## Calculated volume per atom and density for crystals of two elements

For 10 crystals of two elements, the volume per atom and density were calculated with CHGNet 0.3.0+D3(BJ) using the chgnet package, and the results are collected in the table below. Mean atomic masses are included for reference. They are fixed by the composition and do not come from the calculations.

```
crystal	structure	volume per atom (Å³)	mean atomic mass (u)	density (g/cm³)
SnO2	P6_3mc	13.29	50.24	6.3
GeO2	Pbcn	9.37	34.88	6.2
GaSe	P-6m2	23.79	74.35	5.2
MoS2	P6_3/mmc	17.49	53.36	5.1
CdS	zinc blende	25.31	72.23	4.7
Al2S3	C2/m	18.26	30.03	2.7
CaCl2	fluorite	24.84	36.99	2.5
AlP	wurtzite	20.12	28.98	2.4
SiO2	C2/c	14.18	20.03	2.3
NaCl	rock salt	21.58	29.22	2.2
```

There is a general tendency for the mean atomic mass to be higher where the density is higher, although the pattern is not strict. An exception is GeO2 compared with CdS: although the density of GeO2 is higher (6.2 g/cm³ against 4.7 g/cm³), its mean atomic mass is lower (34.88 u against 72.23 u).

CdS has heavier atoms than GeO2, yet each occupies 25.31 Å³ on average against 9.37 Å³. This larger volume per atom accounts for its lower density. Of the crystals listed, SnO2 has the highest density, at 6.3 g/cm³, and NaCl the lowest density, at 2.2 g/cm³.